The following table collects the calculated net spin moments per atom of 7 crystals of space group Pmn2_1. The calculations were carried out in GPAW at the LDA level. All calculations use structures relaxed beforehand with PBEsol. The mean atomic mass given in the table is not a result of the calculations but follows directly from the chemical formula.

| crystal | mean atomic mass (u) | net moment per atom (μB) |
|---|---|---|
| FeBiCl | 100.09 | 0.886 |
| Mn2GaB | 47.60 | 0.828 |
| Mn2CoNiP2 | 48.24 | 0.795 |
| Mn2GeB | 48.33 | 0.668 |
| HfVO4 | 48.90 | 0.167 |
| TiVO4 | 27.13 | 0.167 |
| Co2SiGe | 54.65 | 0.000 |

Within this table, the mean atomic mass and the net spin moment per atom show no clear relation. The mean net spin moment per atom is 0.764 μB over the 3 crystals that contain manganese and 0.305 μB over the remaining ones.